Crystals of space group P4_2/mmc, calculated density and minimum optical phonon frequency

For 13 crystals of space group P4_2/mmc, density and minimum optical phonon frequency were calculated with PET-OMAD-S using UPET. The results are tabulated below.

```
crystal  density (g/cm³)  min. optical phonon at Γ (cm⁻¹)
AlWMo2            11.154                              127
MoH                8.662                               45
Ti2AlW             8.161                              110
NiH                7.343                               27
AgO                7.232                              114
AgSnAs             6.598                              -50
NiO                6.514                              224
NiSe               6.397                              133
PdS                6.267                              120
CuO                6.189                              162
CuSe               5.873                              100
SrAgAs             4.862                              -85
LiO                1.800                             -852
```

Of the crystals listed, NiO has the highest minimum optical phonon frequency (224 cm⁻¹) and LiO the lowest minimum optical phonon frequency (-852 cm⁻¹). No clear link between the minimum optical phonon frequency and the density appears here. The phonon frequencies below include negative values for imaginary modes. These indicate that the structure is not stable in this form.